This table holds calculated ionisation energy and minimum direct gap for 12 films with (001) faces. The method was PW91, run in VASP. The geometries come from an earlier relaxation with PBE.

| crystal | crystal structure | film | ionisation energy (eV) | minimum direct gap (eV) |
|---|---|---|---|---|
| OsS2(001) | Pa-3 | 11.3 Å | 4.98 | 0.4 |
| TiO2(001) | rutile | 4.5 Å | 5.49 | 1.4 |
| HfO2(001) | I4_1/amd | 7.9 Å | 5.96 | 3.7 |
| ZrO2(001) | I4_1/amd | 10.8 Å | 6.00 | 3.3 |
| Al2O3(001) | C2/m | 22.0 Å | 6.62 | 2.8 |
| LuScO3(001) | C2/m | 11.7 Å | 6.12 | 3.9 |
| GeO2(001) | P4_12_12 | 5.5 Å | 8.18 | 2.0 |
| Ba2HfO4(001) | I4/mmm | 20.4 Å | 3.75 | 2.9 |
| SiO2(001) | P4_12_12 | 5.3 Å | 8.11 | 3.3 |
| SnS2(001) | Fd-3m | 5.3 Å | 5.99 | 1.3 |
| MgHf2O5(001) | Cmcm | 10.5 Å | 5.50 | 3.8 |
| Na3HF2(001) | C2/m | 12.7 Å | 4.70 | 3.9 |

Knowing the minimum direct gap of a crystal here does not help to guess its ionisation energy. The highest ionisation energy belongs to GeO2(001), with 8.18 eV. The lowest ionisation energy belongs to Ba2HfO4(001), with 3.75 eV.